# Table of minimum direct gaps: crystals of two elements

Calculations with rSCAN in GPAW give the minimum direct gaps of the 6 crystals of two elements collected in the table. The crystal structures had been relaxed beforehand with another method, PBEsol. The mean atomic mass follows from the formula of each crystal and is not among the calculated results.

| crystal | mean atomic mass (u) | minimum direct gap (eV) |
|---|---|---|
| FeTe2 (Pnnm) | 103.7 | 0.859 |
| PbF2 (P2_12_12_1) | 81.7 | 4.748 |
| RuS2 (Pnnm) | 55.1 | 1.520 |
| SiGe (Pmma) | 50.4 | 0.791 |
| SnO2 (fluorite) | 50.2 | 2.117 |
| ZrO2 (fluorite) | 41.1 | 4.322 |

The minimum direct gap and the mean atomic mass of these crystals do not appear to be related in any clear way. No crystal in the table exceeds PbF2 in minimum direct gap, which reaches 4.748 eV there, and none falls below SiGe, at 0.791 eV.